The mean nearest-neighbour distance and formation energy listed here for 11 crystals that contain carbon are calculated values. We obtained them with PET-OMat-S+D3(BJ) in UPET. The mean atomic mass is included for reference. It follows from the formula and involves no calculation of the crystal.

```
crystal,mean nearest-neighbour distance (Å),formation energy (eV/atom),mean atomic mass (u)
LiInC (half-Heusler),2.321,0.3470,44.59
NiH12C12N2Cl4 (P-1),1.281,-0.2585,12.41
K4PbTeC (R3m),2.947,0.0732,71.89
Si2GeSn3C4 (P1),2.039,0.4253,53.30
Si2CN4 (Aea2),1.497,-0.7857,17.74
Li4SiCS6 (C2),2.055,-0.8155,21.68
GeC (P6_3/mmc),1.861,0.8439,42.32
LiAlC (half-Heusler),2.102,-0.2282,15.31
PdH12C12N2Cl4 (P-1),1.301,-0.2551,13.95
Al4C3 (R-3m),1.959,-0.1444,20.57
Rb2PdC2 (P-3m1),2.163,0.0312,60.28
```

Of the crystals listed, K4PbTeC has the largest mean nearest-neighbour distance (2.947 Å) and NiH12C12N2Cl4 the smallest (1.281 Å). Across the table, a higher mean atomic mass tends to go with a larger mean nearest-neighbour distance. GeC and LiAlC go against this tendency. GeC has the higher mean atomic mass of the two (42.32 u against 15.31 u), yet its mean nearest-neighbour distance (1.861 Å) is smaller than that of LiAlC (2.102 Å).